Computed band gaps for crystals of three elements

What follows are the calculated band gaps of 11 crystals of three elements. The method was revPBE, and the program was VASP. The crystal structures were relaxed beforehand with r2SCAN. Unlike the other columns, the mean atomic mass is not a calculated value. It is read off the formula.

| crystal | structure | mean atomic mass (u) | band gap (eV) |
|---|---|---|---|
| Ge3PbTe4 | Cm | 117 | 0.6 |
| Mg4Zn3O7 | C2/m | 29 | 2.3 |
| TiSi3O8 | P3 | 22 | 4.3 |
| Ta4BC | I422 | 124 | 0.0 |
| ScTaO4 | Cmc2_1 | 48 | 3.7 |
| TaVO5 | Cmmm | 45 | 0.0 |
| Zr2Nb3N5 | R-3m | 53 | 0.0 |
| In2Ge2O7 | Fd-3m | 44 | 1.5 |
| In3Au2Sn | R3m | 143 | 0.0 |
| MoPb2O5 | C2/m | 74 | 2.8 |
| Si3SnO8 | P3 | 28 | 3.6 |

On average, the band gap is 2.6 eV for the 7 crystals that contain oxygen. For the rest, it is 0.1 eV. As a rule, the mean atomic mass is lower where the band gap is larger. ScTaO4 and Mg4Zn3O7 break the pattern. The band gap of ScTaO4, 3.7 eV, is larger than the 2.3 eV of Mg4Zn3O7. Even so, its mean atomic mass is higher: 48 u against 29 u. MoPb2O5 and TaVO5 likewise do not fit. The band gap of MoPb2O5 (2.8 eV) is larger than that of TaVO5 (0.0 eV). The mean atomic mass of MoPb2O5 (74 u) is nevertheless higher than that of TaVO5 (45 u). Band gaps calculated with revPBE usually come out smaller than measured ones.